Summary of maximum atomic spin moment, gap between filled and empty levels and defect formation energy across point defects in crystals that contain aluminium

Entries: 15 point defects in crystals that contain aluminium. Columns: maximum atomic spin moment, gap between filled and empty levels and defect formation energy, as calculated with r2SCAN in VASP.

| crystal | crystal structure | defect | max. spin moment of an atom (μB) | gap between filled and empty levels (eV) | defect formation energy (eV) |
|---|---|---|---|---|---|
| Al3SbP2 | Cc | P vacancy (site 2 of 2), cell of 35 atoms | 0.08 | 0.05 | 4.426 |
| Al4As3P | Pmm2 | P vacancy, cell of 31 atoms | 0.10 | 0.08 | 4.771 |
| ScAl2GaN4 | Pm | N vacancy (next to 1 Al, 2 Ga and 1 Sc), cell of 31 atoms | 0.16 | 0.40 | 3.772 |
| Al5As2P3 | I-4m2 | Al-on-P antisite (site 1 of 2), cell of 50 atoms | 0.18 | 0.42 | 4.581 |
| InAlN2 | I-42d | In vacancy, cell of 31 atoms | 0.18 | 0.00 | 5.982 |
| AlGa2N3 | Cm | N vacancy (site 3 of 6), cell of 35 atoms | 0.20 | 0.00 | 4.345 |
| AlGa2As3 | Imm2 | As vacancy (next to 1 Al and 3 Ga), cell of 29 atoms | 0.20 | 0.04 | 3.989 |
| ZnAl2Se4 | I-4 | Zn vacancy, cell of 34 atoms | 0.23 | 0.00 | 3.738 |
| Al2O3 | R-3 | Al vacancy (site 2 of 3), cell of 39 atoms | 0.30 | 0.02 | 13.692 |
| AlF3 | R-3c | H interstitial, cell of 33 atoms | 0.40 | 4.49 | 2.785 |
| TaNb3Al4O16 | Immm | Al vacancy (site 1 of 2), cell of 23 atoms | 0.43 | 0.00 | 13.104 |
| Al2GaInN4 | P-42m | In vacancy, cell of 31 atoms | 0.48 | 0.70 | 5.673 |
| Sc3AlGa2N6 | Cm | Sc vacancy (site 1 of 3), cell of 35 atoms | 0.58 | 0.21 | 9.339 |
| HfTiAl4O10 | Amm2 | Ti interstitial, cell of 49 atoms | 0.73 | 0.15 | 2.000 |
| Na7Al3O8 | P-1 | Al vacancy (site 1 of 3), cell of 35 atoms | 0.73 | 0.33 | 12.312 |

Averaged over the 4 crystals that contain oxygen, the maximum atomic spin moment is 0.55 μB, against 0.25 μB for the remaining ones. Across these entries the maximum atomic spin moment and the gap between filled and empty levels vary without a clear pattern between them. Defect energies are for neutral defects, with atoms exchanged with the pure elements.